**Crystals that contain gold, calculated bulk modulus, longitudinal speed of sound and elastic constant C44**

The table lists the bulk modulus, longitudinal speed of sound and elastic constant C44 of 11 crystals that contain gold, calculated with EAM in LAMMPS. No calculation is needed for the mean atomic mass, which follows from the formula.

```
crystal             bulk modulus (GPa)  longitudinal speed of sound (km/s)  C44 (GPa)  mean atomic mass (u)
Ag6Au7 (R-3m)                   123.88                                3.26      12.73                155.85
Au3Pb (Cu3Au type)              108.37                                2.83      28.40                199.53
Zr2FeAu3 (R-3m)                 170.90                                4.22      35.45                138.20
AlAu3 (Cu3Au type)              135.36                                3.36      36.76                154.47
FeNi2Au (R-3m)                  132.72                                3.89      37.31                 92.55
MgAu3 (Cu3Au type)              130.33                                3.39      44.59                153.80
NiAu7 (Fm-3m)                   169.21                                3.42      50.30                179.69
CuAu3 (Cu3Au type)              157.33                                3.47      55.83                163.61
CuAu (P4/mmm)                   123.40                                3.35      60.36                130.26
AuPt7 (Fm-3m)                   266.94                                3.98      65.67                195.32
Ni3Au (Cu3Au type)              145.77                                4.12      73.11                 93.26
```

The bulk modulus is highest for AuPt7 (266.94 GPa) and lowest for Au3Pb (108.37 GPa). Crystals with a higher longitudinal speed of sound mostly have a higher bulk modulus as well. This does not hold for FeNi2Au and NiAu7. The longitudinal speed of sound of FeNi2Au, 3.89 km/s, exceeds the 3.42 km/s of NiAu7, but the bulk modulus of FeNi2Au is lower: 132.72 GPa against 169.21 GPa.